Calculated minimum direct gaps of crystals that contain silicon

The table below lists the minimum direct gaps of 13 crystals that contain silicon, as calculated with rSCAN in VASP 6.6.1. The underlying structures are those obtained from an earlier relaxation with PBEsol. The mean atomic mass is obtained from the formula, not from the computational results.

```
crystal                mean atomic mass (u)  minimum direct gap (eV)
SiO2 (Imma)                           20.03                      6.1
Si3GeO8 (P2/m)                        23.74                      4.6
Si3Ge3N8 (R-3m)                       29.59                      2.3
RuSi (P2_13)                          64.58                      0.4
SiGeSn2O8 (Pmmm)                      38.84                      1.7
In2SiGeO7 (Cm)                        40.21                      3.2
Si5Sn (I-4m2)                         43.19                      0.5
SiGe (R3m)                            50.36                      1.1
SiTeO4 (Cmmm)                         36.61                      1.0
Si11Sn (Cm)                           35.64                      0.6
SiO2 (C2)                             20.03                      6.4
SiGeO4 (P-42_1m)                      27.45                      3.7
HfNiSi (half-Heusler)                 88.42                      1.4
```

Of all the entries, SiO2 (C2) shows the largest minimum direct gap (6.4 eV) and RuSi the smallest (0.4 eV). A higher mean atomic mass is usually accompanied by a smaller minimum direct gap in this table.

Not every crystal fits. In2SiGeO7 has a higher mean atomic mass than Si11Sn (40.21 u against 35.64 u), but a larger minimum direct gap (3.2 eV against 0.6 eV). A further counterexample is provided by HfNiSi and Si5Sn. Although the mean atomic mass of HfNiSi is higher (88.42 u against 43.19 u), its minimum direct gap is larger, at 1.4 eV as opposed to 0.5 eV for Si5Sn.